### Table of maximum shift of a host atom and outward shift of the neighbours for germanium vacancies

Using tblite 0.8.0 with GFN1-xTB, we calculated the maximum shift of a host atom and outward shift of the neighbours for 13 germanium vacancies. The table shows what came out.

| crystal | crystal structure | defect | max. shift of a host atom (Å) | mean outward shift of neighbours (Å) |
|---|---|---|---|---|
| SiGe5Sn2 | R3m | Ge vacancy (site 1 of 5), cell of 31 atoms | 1.5 | -0.492 |
| SiGeSn2 | P-4m2 | Ge vacancy, +0.5% biaxial strain in the (001) plane, cell of 31 atoms | 0.7 | -0.719 |
| SiGeSn | P3m1 | Ge vacancy (next to 1 Ge and 3 Sn), cell of 23 atoms | 0.6 | -0.379 |
| Si2Ge3Sn | Imm2 | Ge vacancy (next to 2 Ge and 2 Sn), cell of 29 atoms | 0.6 | -0.322 |
| Si3Ge2SnC2 | P3m1 | Ge vacancy (site 2 of 2), cell of 31 atoms | 0.6 | -0.485 |
| Si3Ge5 | P-42m | Ge vacancy (next to 1 Ge and 3 Si), −1% biaxial strain in the (001) plane, cell of 31 atoms | 0.5 | -0.293 |
| Si3Ge4Sn | Amm2 | Ge vacancy (next to 4 Si), −2% biaxial strain in the (001) plane, cell of 31 atoms | 0.5 | -0.323 |
| Si6Ge9Sn | P3m1 | Ge vacancy (site 8 of 9), cell of 47 atoms | 0.5 | -0.109 |
| Si3Ge2 | R3m | Ge vacancy (site 1 of 4), cell of 39 atoms | 0.3 | -0.222 |
| Ge4Sn | Imm2 | Ge vacancy (site 5 of 5), cell of 29 atoms | 0.3 | -0.196 |
| SiGe | Cm | Ge vacancy (site 1 of 5), cell of 29 atoms | 0.2 | -0.083 |
| SiGe5 | Imm2 | Ge vacancy (next to 3 Ge and 1 Si), cell of 29 atoms | 0.2 | -0.071 |
| SiGe15 | Pm | Ge vacancy (site 14 of 15), cell of 31 atoms | 0.1 | -0.102 |

As a rule of thumb for this table, the outward shift of the neighbours is smaller in crystals whose maximum shift of a host atom is larger. Not every pair fits. The Ge vacancy in Si6Ge9Sn has a maximum shift of a host atom of 0.5 Å and the Ge vacancy in Si3Ge2 one of 0.3 Å, so the maximum shift of a host atom of the Ge vacancy in Si6Ge9Sn is larger, but the outward shift of the neighbours of the Ge vacancy in Si6Ge9Sn is larger: -0.109 Å, compared with -0.222 Å for the Ge vacancy in Si3Ge2. The largest outward shift of the neighbours belongs to the Ge vacancy in SiGe5 (-0.071 Å). The smallest outward shift of the neighbours belongs to the Ge vacancy in SiGeSn2 (-0.719 Å).